Volume per atom and maximum zone-centre phonon frequency without LO shift of crystals that contain oxygen

The values of volume per atom and maximum zone-centre phonon frequency without LO shift shown here for 8 crystals that contain oxygen were obtained from calculations with PW91, run in SIESTA. Measured volumes are usually slightly smaller than those calculated with PW91, so the calculated densities tend to be slightly too low.

```
crystal                    volume per atom (Å³)  max. phonon at Γ, no LO shift (cm⁻¹)
LiBiO2 (I4_1/amd)                        14.030                                344.56
GeO2 (rutile)                             9.988                                777.15
La4Se3S2O2 (Amm2)                        25.782                                396.42
Li4H3IO3 (P2_1/m)                        13.908                               3508.04
BaSnO3 (cubic perovskite)                14.909                                587.95
BaSb2O6 (P-31m)                          16.724                                614.25
BaTiO3 (P4mm)                            13.298                                544.29
CsClO4 (F-43m)                           20.861                                995.58
```

No clear connection between volume per atom and maximum zone-centre phonon frequency without LO shift can be seen among these crystals. Of all the entries, Li4H3IO3 reaches the highest maximum zone-centre phonon frequency without LO shift and LiBiO2 the lowest, with 3508.04 cm⁻¹ and 344.56 cm⁻¹ respectively.